For 12 films with (010) faces that contain oxygen, band gap and electron affinity were computed using PBEsol in Quantum ESPRESSO, and the results are collected below. Geometries come from an earlier relaxation with PBE.

```
crystal        crystal structure                     film  band gap (eV)  electron affinity (eV)
ZrHfO4(010)                    –   10 Å, O at the surface          3.361                   3.714
Al2O3(010)                  Pnnm                   19.4 Å          3.166                   4.277
RbAlO2(010)               Pna2_1                    8.0 Å          2.773                   1.846
ZrO2(010)                 P2_1/c                   13.1 Å          2.076                   1.586
Zr2HfO6(010)                   –   8 Å, Hf at the surface          2.009                   1.866
ZrHfSeO3(010)                  –  10 Å, Se at the surface          1.892                   4.588
LiNO2(010)                  Imm2                   12.9 Å          1.860                   5.143
SiGeO4(010)                 Cmmm                    9.3 Å          1.813                   5.772
SiGeN2O(010)                  Cm                    9.0 Å          1.730                   4.883
Zr2WO6(010)                    –    8 Å, W at the surface          1.432                   4.128
ZrGeO4(010)                 Cmmm                   16.9 Å          0.923                   6.277
TiSiO4(010)                 Cmmm                    9.5 Å          0.578                   6.821
```

Between TiSiO4(010) (0.578 eV) and ZrHfO4(010) (3.361 eV) lies the whole spread of band gap in this table. Sorting by electron affinity puts the crystals roughly, but not strictly, in order of falling band gap.

Compare ZrHfO4(010) with ZrO2(010). The electron affinity of ZrHfO4(010) is 3.714 eV, that of ZrO2(010) 1.586 eV, and yet the band gap of ZrHfO4(010) (3.361 eV) is larger than that of ZrO2(010) (2.076 eV). A further exception: Al2O3(010) has the larger electron affinity (4.277 eV against 1.866 eV for Zr2HfO6(010)), but its band gap (3.166 eV) is larger than the 2.009 eV of Zr2HfO6(010). Averaged over the 3 crystals that contain silicon, the band gap is 1.374 eV, against 2.166 eV for the rest.